# Point defects in crystals that contain molybdenum: distance to the site's neighbours and change in volume per atom

Calculations with PBE+D3(BJ) in GPAW gave the distance to the site's neighbours and change in volume per atom listed here for 15 point defects in crystals that contain molybdenum.

```
crystal,crystal structure,defect,mean distance to neighbours (Å),change in volume (%)
MoTeS,P6_3mc,25% N,2.04,-3.9
WMo3Te4S4,Pm,25% P,2.42,-1.9
WMoS4,R3m,"As-doped, +1% biaxial strain in the (0001) plane, cell of 24 atoms",2.54,-1.7
Mo2Se3S,P3m1,"P-doped, cell of 24 atoms",2.42,-0.9
TaMoSe3S,P3m1,"8.33% As, +1% biaxial strain in the (0001) plane",2.61,-0.6
W3MoTe8,Pm,6.25% Bi,2.84,-0.3
W3MoSe8,Pmm2,"Br-doped, cell of 24 atoms",2.62,-0.3
TaMoSeS3,P3m1,16.7% As,2.56,0.1
WMoTeS3,P3m1,"Se-doped, cell of 36 atoms",2.54,0.6
VMoSe2S2,P-6m2,"Cl-doped, cell of 24 atoms",2.44,0.8
W3MoSe6S2,P3m1,16.7% Sb,2.87,1.4
WMoSe4,P-3m1,25% Sb,2.82,2.6
ZrMoS4,Pmma,12.5% Br,2.66,3.3
Mo2TeSe3,Pmn2_1,"Sb-doped, cell of 24 atoms",2.83,3.4
TaMoS4,P-6m2,"25% As, −1.2% biaxial strain in the (0001) plane",2.79,4.9
```

Across the table, the distance to the site's neighbours tends to be larger in crystals whose change in volume per atom is larger. Cl-doped VMoSe2S2 departs from this pattern relative to TaMoSe3S with 8.33% As. Its change in volume per atom is larger, 0.8 % against −0.6 %, while its distance to the site's neighbours is smaller, 2.44 Å against 2.61 Å. Of the crystals, 11 contain sulfur. Their mean distance to the site's neighbours is 2.54 Å, compared with 2.78 Å for the remainder. Of all entries, W3MoSe6S2 with 16.7% Sb has the largest distance to the site's neighbours (2.87 Å) and MoTeS with 25% N the smallest (2.04 Å).